Comparing effective hole mass, minimum direct gap and formation energy among crystals of space group R3 that contain oxygen

Here we look at 12 crystals of space group R3 that contain oxygen. Their effective hole mass, minimum direct gap and formation energy, as listed below, are results of calculations with PBEsol, performed in VASP 6.6.1.

| crystal | hole mass (mₑ) | minimum direct gap (eV) | formation energy (eV/atom) |
|---|---|---|---|
| La5AlO9 | 4.828 | 3.874 | -3.401 |
| InCo3O6 | 3.877 | 0.486 | -1.197 |
| Na2NbBiO6 | 3.606 | 1.580 | -1.882 |
| Sc2SnPbO6 | 2.442 | 2.284 | -2.518 |
| HfCd2GeO6 | 2.254 | 2.070 | -2.061 |
| AlInSn2O6 | 2.227 | 1.562 | -1.825 |
| La2ScAlO6 | 1.892 | 4.157 | -3.288 |
| VBe2BO6 | 1.792 | 3.028 | -2.394 |
| Y3Al4GaO12 | 1.701 | 3.664 | -3.172 |
| YScIn2O6 | 1.523 | 2.924 | -2.630 |
| HfAl2SnO6 | 1.246 | 2.962 | -2.743 |
| Li7TaO6 | 1.138 | 4.670 | -2.268 |

When we compare minimum direct gap and formation energy, we find that they tend to move in opposite directions: a larger minimum direct gap mostly goes with a lower formation energy. The tendency does not hold for every pair. Compare Li7TaO6 and HfAl2SnO6: Li7TaO6 has the larger minimum direct gap (4.670 eV against 2.962 eV), while its formation energy is higher (-2.268 eV/atom against -2.743 eV/atom). It is useful to divide the table into two groups. For the 3 crystals that contain indium, the mean formation energy is -1.884 eV/atom. For the other crystals it is -2.636 eV/atom. Among these crystals, the formation energy is highest for InCo3O6 and lowest for La5AlO9, with values of -1.197 eV/atom and -3.401 eV/atom respectively.